What this table holds is the surface energy, mean nearest-neighbour distance and density of states near the Fermi level of 8 films with (10-10) faces that contain carbon. None of it is measured: every value comes from PBE calculations run in VASP.

```
crystal         crystal structure    film  surface energy (J/m²)  mean nearest-neighbour distance (Å)  DOS within 0.2 eV of the Fermi level (states/eV per atom)
V3CN2(10-10)                P-3m1  10.1 Å                    2.1                               1.9376                                                       0.76
ZrHf2C3(10-10)              P-3m1   8.6 Å                    3.9                               2.1959                                                       0.64
Ta2NbC3(10-10)              P-3m1   8.2 Å                    3.2                               2.0898                                                       0.36
Ta2C(10-10)             CdI2 type  13.5 Å                    3.6                               2.1675                                                       0.65
Ta2VC3(10-10)               P-3m1  10.8 Å                    3.2                               2.0683                                                       0.39
ZrHfC2(10-10)                R-3m   5.7 Å                    3.7                               2.1415                                                       0.66
TiAlC2(10-10)                R-3m   3.6 Å                    1.5                               1.9476                                                       0.42
RbC8(10-10)                P6/mmm   8.6 Å                    2.5                               1.6121                                                       0.47
```

If you try to line up the densities of states near the Fermi level against the surface energies, no clear pattern comes out for these crystals. If you run down the column, V3CN2(10-10) has the highest density of states near the Fermi level at 0.76 states/eV per atom, and Ta2NbC3(10-10) has the lowest at 0.36 states/eV per atom.